Tabulated change in volume per atom, substitution energy and distance to the site's neighbours for tin-doped crystals

For 20 tin-doped crystals, the change in volume per atom, substitution energy and distance to the site's neighbours were computed with VASP 6.6.1 using rev-vdW-DF2. The values are collected in the table below.

| crystal | crystal structure | defect | change in volume (%) | substitution energy (eV) | mean distance to neighbours (Å) |
|---|---|---|---|---|---|
| BN | P-6m2 | Sn-doped, cell of 36 atoms | 18.1 | 6.8 | 2.02 |
| CrInCl2O2 | Pmm2 | Sn-doped, cell of 24 atoms | 5.2 | 1.0 | 2.34 |
| MnPS3 | C2/m | Sn-doped, cell of 30 atoms | 4.3 | 0.8 | 2.85 |
| Mo4Te7S | P3m1 | Sn-doped, cell of 36 atoms | 2.9 | 2.5 | 2.87 |
| WMoTe2SeS | Cm | Sn-doped, cell of 24 atoms | 2.3 | 3.5 | 2.82 |
| FeClO | P2/c | Sn-doped, cell of 36 atoms | 2.3 | -0.8 | 2.04 |
| Mg2Al2Se5 | P-3m1 | Sn-doped, cell of 36 atoms | 2.1 | 2.0 | 2.70 |
| GaSe | P-6m2 | Sn-doped, cell of 32 atoms | 1.6 | 1.4 | 2.70 |
| GeSb2Te2S2 | R3m | Sn-doped, cell of 28 atoms | 1.5 | -0.3 | 3.01 |
| VSbSe4 | P-6m2 | Sn-doped, +2% biaxial strain in the (0001) plane, cell of 24 atoms | 0.6 | 2.2 | 2.75 |
| Bi4As2Se3 | P-3m1 | Sn-doped, cell of 36 atoms | 0.2 | 1.0 | 3.06 |
| InSiTe3 | P-31m | Sn-doped, cell of 30 atoms | -0.2 | 0.3 | 3.09 |
| Sb4Te3Se3 | P-1 | Sn-doped, cell of 30 atoms | -0.3 | -0.2 | 3.05 |
| GeSb4Te7 | P-3m1 | Sn-doped, cell of 36 atoms | -0.5 | -0.3 | 3.14 |
| GeSb2Te4 | R3m | Sn-doped, cell of 28 atoms | -0.5 | -0.4 | 3.11 |
| GeSb2Te2Se2 | R3m | Sn-doped, cell of 28 atoms | -0.5 | -0.5 | 3.03 |
| BiI | C2/m | Sn-doped, cell of 24 atoms | -0.8 | 0.6 | 3.00 |
| GeBi4Se7 | P-3m1 | Sn-doped, cell of 36 atoms | -0.8 | 0.2 | 2.93 |
| GeBi2Te4 | R-3m | Sn-doped, cell of 28 atoms | -1.2 | 0.1 | 3.15 |
| HfTe2 | CdI2 type | Sn-doped, cell of 27 atoms | -1.8 | 2.1 | 3.01 |

At the upper end of the change in volume per atom values stands Sn-doped BN with 18.1 %. The lower end is held by Sn-doped HfTe2, with -1.8 %. Crystals with a larger change in volume per atom tend to have a smaller distance to the site's neighbours. A comparison of Sn-doped Bi4As2Se3 with Sn-doped GeBi4Se7 runs the other way. With 0.2 % against -0.8 %, the change in volume per atom of Sn-doped Bi4As2Se3 is larger, while its distance to the site's neighbours, 3.06 Å against 2.93 Å, is larger. In the case of Sn-doped InSiTe3 and Sn-doped BiI, the trend fails as well. With -0.2 %, the change in volume per atom of Sn-doped InSiTe3 is larger than that of Sn-doped BiI (-0.8 %), whereas the distance to the site's neighbours of Sn-doped InSiTe3, at 3.09 Å, is larger than the 3.00 Å of Sn-doped BiI. Here the defects carry no charge, and the energies assume that atoms are exchanged with the pure elements.